## Volume per atom, density and formation energy for crystals that contain aluminium

Calculated values of volume per atom, density and formation energy are given below for 10 crystals that contain aluminium. All calculations used SevenNet-l3i5 and were run in SevenNet.

```
crystal     structure  volume per atom (Å³)  density (g/cm³)  formation energy (eV/atom)
AlCuTe2         I-42d                 27.98             5.13                      -0.362
Al2Ga2InP5       Imm2                 21.81             3.53                      -0.466
AlB2Sb2As        P3m1                 19.74             5.14                       0.131
Sc4AlGeC2       P-6m2                 17.24             3.65                      -0.580
Al7Co4Cu3        P3m1                 13.31             5.48                      -0.087
YAlGaN3          P2_1                 13.16             4.79                      -1.133
LiHf2AlO6        Pmm2                 12.90             6.27                      -2.901
MgAl2O4        I4/mmm                 10.05             3.36                      -1.906
YScAl2O6       P4/mmm                  9.98             4.72                      -3.017
MgZnAl4O8       F-43m                  9.76             3.96                      -2.809
```

At the top of the range for volume per atom is AlCuTe2, with 27.98 Å³. At the bottom is MgZnAl4O8, with 9.76 Å³. A higher formation energy tends to go with a larger volume per atom, although not in every case.

This does not hold for every pair. AlB2Sb2As has the higher formation energy (0.131 eV/atom against -0.362 eV/atom for AlCuTe2), yet its volume per atom is smaller: 19.74 Å³ against 27.98 Å³. Al7Co4Cu3 and Al2Ga2InP5 are a further exception: Al7Co4Cu3 has the higher formation energy (-0.087 eV/atom against -0.466 eV/atom), yet its volume per atom, at 13.31 Å³, is smaller than that of Al2Ga2InP5 at 21.81 Å³.